# Isotopically pure lattice thermal conductivity at 300 K and mean nearest-neighbour distance, crystals of three elements

Calculated isotopically pure lattice thermal conductivity at 300 K and mean nearest-neighbour distance for 7 crystals of three elements. Method PET-MAD-S 1.6, program UPET.

| crystal | structure | lattice thermal conductivity at 300 K, single isotopes (W/(m K)) | mean nearest-neighbour distance (Å) |
|---|---|---|---|
| CaMg3S4 | Pm-3m | 7.95 | 2.6748 |
| CaMg2Bi2 | P-3m1 | 3.87 | 3.0048 |
| BaMg2Sb2 | P-3m1 | 5.86 | 3.0256 |
| ScAlAs2 | P3m1 | 5.92 | 2.5009 |
| LiBC | P6_3/mmc | 86.78 | 1.8381 |
| Cu2GeTe3 | Imm2 | 8.68 | 2.5674 |
| GaAl3N4 | P3m1 | 145.48 | 1.9001 |

Where the isotopically pure lattice thermal conductivity at 300 K is higher, the mean nearest-neighbour distance is mostly smaller. Counterexample: isotopically pure lattice thermal conductivity at 300 K of CaMg3S4 is higher than that of ScAlAs2 (7.95 W/(m K), 5.92 W/(m K)), yet the mean nearest-neighbour distance of CaMg3S4 is larger (2.6748 Å, 2.5009 Å). BaMg2Sb2 has the largest mean nearest-neighbour distance in the table, 3.0256 Å. LiBC has the smallest, 1.8381 Å.